Calculations with EAM in LAMMPS 22 Jul 2025 provide the change in volume per atom and distance to the site's neighbours of the 11 point defects in crystals that contain tungsten shown in the table below.

| crystal | crystal structure | defect | change in volume (%) | mean distance to neighbours (Å) |
|---|---|---|---|---|
| W | Pm-3n | 3.12% Ti | 0.3 | 2.984 |
| Ta15W | Pm-3m | Zr-doped, cell of 32 atoms | 0.7 | 2.902 |
| Ta2W2Mo | R3m | Ag-doped, cell of 35 atoms | 0.6 | 2.810 |
| W7Mo | C2/m | Zr-doped, cell of 24 atoms | 1.0 | 2.783 |
| TaW3Mo2 | Cm | 16.7% Zr | 0.4 | 2.779 |
| W2Mo5 | C2/m | Ta-doped, cell of 28 atoms | 0.4 | 2.744 |
| WMo3 | Immm | 3.7% Ta | 0.3 | 2.740 |
| WMo4 | C2/m | 6.25% Ta | 0.6 | 2.738 |
| WMo5 | P2/m | 16.7% Ta | 0.2 | 2.736 |
| TaW | Cmmm | 12.5% Fe | -1.7 | 2.731 |
| Co3W | P6_3/mmc | Mo-doped, cell of 24 atoms | 2.4 | 2.599 |

At the extremes of the table are W with 3.12% Ti, whose distance to the site's neighbours of 2.984 Å is the largest distance to the site's neighbours listed, and Mo-doped Co3W, whose distance to the site's neighbours of 2.599 Å is the smallest distance to the site's neighbours. The change in volume per atom and the distance to the site's neighbours show no discernible correlation here.